## Films with (11-20) faces: band gap, surface energy, ionisation energy and electron affinity

For 10 films with (11-20) faces we tabulate the band gap, surface energy, ionisation energy and electron affinity. These are computed results, obtained with PBE using the unnamed code.

```
crystal	crystal structure	film	band gap (eV)	surface energy (J/m²)	ionisation energy (eV)	electron affinity (eV)
Al2Ga2Sb3As(11-20)	R3m	6.5 Å	0.15	0.507	4.9	4.7
InTlP2(11-20)	R3m	8.5 Å	0.78	0.466	5.1	4.3
CdHgTeS(11-20)	P3m1	6.7 Å	1.32	0.115	5.6	4.3
GeSn4C3(11-20)	R3m	7.5 Å	0.39	0.887	4.5	4.1
Ga3InSb4(11-20)	R3m	11.2 Å	0.45	0.380	4.5	4.1
MgTiO3(11-20)	R-3	7.6 Å	2.80	1.224	6.8	4.0
Ga3InP4(11-20)	P3m1	7.9 Å	1.73	0.550	5.5	3.8
Al2Ga3P5(11-20)	R3m	3.9 Å	2.05	0.627	5.8	3.7
Al5As3P2(11-20)	R3m	4.0 Å	2.07	0.606	5.8	3.7
CdPbSeS(11-20)	R3m	8.5 Å	1.74	0.249	5.3	3.5
```

The largest band gap in the table belongs to MgTiO3(11-20), at 2.80 eV, and the smallest to Al2Ga2Sb3As(11-20), at 0.15 eV. The band gap and the ionisation energy tend to rise together: a larger band gap mostly goes with a higher ionisation energy. The trend does not hold for CdPbSeS(11-20) and CdHgTeS(11-20). Although the band gap of CdPbSeS(11-20) is larger (1.74 eV against 1.32 eV), its ionisation energy of 5.3 eV is lower than the 5.6 eV of CdHgTeS(11-20).